# Crystals of space group I4_1/a that contain oxygen: band gaps

This table covers 11 crystals of space group I4_1/a that contain oxygen. Listed are band gaps, calculated at the GLLB-SC level with GPAW. Before the calculations, each structure was relaxed with PBEsol. The mean atomic mass needs no calculation. It is fixed by the formula.

```
crystal  mean atomic mass (u)  band gap (eV)
ZrTiO4                   33.8           5.56
SrWO4                    55.9           6.80
CaMoO4                   33.3           5.47
HfTiO4                   48.4           5.55
ZrHfO4                   55.6           7.41
CaSeO4                   30.5           6.23
ZrGeO4                   38.0           6.85
GeSnO4                   42.6           3.24
ZrSiO4                   30.6           7.53
HfGeO4                   52.5           7.02
CaWO4                    48.0           6.33
```

At the top of the band gap range is ZrSiO4 with 7.53 eV. At the bottom is GeSnO4 with 3.24 eV. The data show no consistent pattern between mean atomic mass and band gap.